**Densities of states near the Fermi level across a set of crystals of space group Cmmm**

Using vdW-DF-cx calculations run in SIESTA 5.4.2, the densities of states near the Fermi level were determined for 15 crystals of space group Cmmm. The results are shown below. All structures entering these calculations had previously been relaxed with PBE. The mean atomic mass listed in the table is obtained from the formula, not from the calculations.

```
crystal,DOS within 0.2 eV of the Fermi level (states/eV per atom),mean atomic mass (u)
Al4RuMo,0.91,50.82
TaW,0.74,182.39
AlCoCu2,0.68,53.25
TaRu3C4,0.64,66.53
TiSi,0.56,37.98
AlCu2Ir,0.56,86.57
TaMo3C4,0.55,64.61
WMo,0.54,139.90
AlNiCu2,0.52,53.19
HfSiN,0.51,73.53
TaV3C4,0.49,47.73
ZrHfN,0.46,94.57
HfTiN,0.46,80.12
AlCu2Pt,0.37,87.29
TaNb3C4,0.35,63.46
```

Comparing the mean atomic mass with the density of states near the Fermi level across the table reveals no clear trend. The density of states near the Fermi level ranges from 0.35 states/eV per atom for TaNb3C4 to 0.91 states/eV per atom for Al4RuMo. Averaged over the 3 crystals that contain molybdenum, the density of states near the Fermi level is 0.67 states/eV per atom, compared with 0.53 states/eV per atom for the others.